### Table of shear modulus, minimum optical phonon frequency and mean nearest-neighbour distance for crystals of three elements

Listed here are 19 crystals of three elements together with their shear modulus, minimum optical phonon frequency and mean nearest-neighbour distance, each obtained from an LDA calculation in CP2K 2026.2.

| crystal | structure | shear modulus (GPa) | min. optical phonon at Γ (cm⁻¹) | mean nearest-neighbour distance (Å) |
|---|---|---|---|---|
| Al3P2N | Imm2 | 62.4 | 141.7 | 2.0484 |
| ZrGeO4 | Cmmm | 111.6 | 118.4 | 1.9223 |
| Al3AsP2 | Imm2 | 47.1 | 110.5 | 2.3633 |
| YScAs2 | P4/mmm | 58.6 | 100.9 | 2.7680 |
| Al3As2P | I-4m2 | 44.9 | 92.4 | 2.4001 |
| Mg3ZnF8 | Pmmm | 46.4 | 63.9 | 1.9747 |
| GeSn2C | R3m | 42.1 | 60.6 | 2.2826 |
| Sc2Te2Se | R-3m | 25.2 | 60.2 | 2.7833 |
| Ga2SbAs | P-4m2 | 38.1 | 55.8 | 2.5044 |
| Al7AsP6 | R3m | 48.4 | 51.8 | 2.3550 |
| InAlSb2 | P-4m2 | 27.0 | 50.1 | 2.6887 |
| GaAlSb2 | R3m | 33.3 | 46.7 | 2.6294 |
| Zn5Te2S3 | R3m | 31.2 | 33.8 | 2.3755 |
| Al2BiAs | P3m1 | 30.4 | 30.4 | 2.5314 |
| GeSeS | P-3m1 | 21.3 | 28.2 | 2.4670 |
| BiSb3S6 | R3m | 31.4 | 25.8 | 2.7144 |
| Bi3SbSe6 | R3m | 28.9 | 22.7 | 2.8686 |
| Bi2SbTe3 | P3m1 | 25.9 | 20.4 | 3.0571 |
| Mo4Te7Se | P3m1 | 33.3 | 17.6 | 2.6781 |

The shear modulus is highest for ZrGeO4 and lowest for GeSeS, with values of 111.6 GPa and 21.3 GPa. Where the minimum optical phonon frequency is higher, the shear modulus is mostly higher as well. Not every pair follows the pattern. For Sc2Te2Se and Mo4Te7Se, the minimum optical phonon frequencies are 60.2 cm⁻¹ and 17.6 cm⁻¹, so Sc2Te2Se has the higher minimum optical phonon frequency, yet the shear moduli are 25.2 GPa and 33.3 GPa, and the shear modulus of Sc2Te2Se is the lower one. Among the 3 crystals that contain germanium, the shear modulus averages 58.3 GPa, while the others average 38.3 GPa.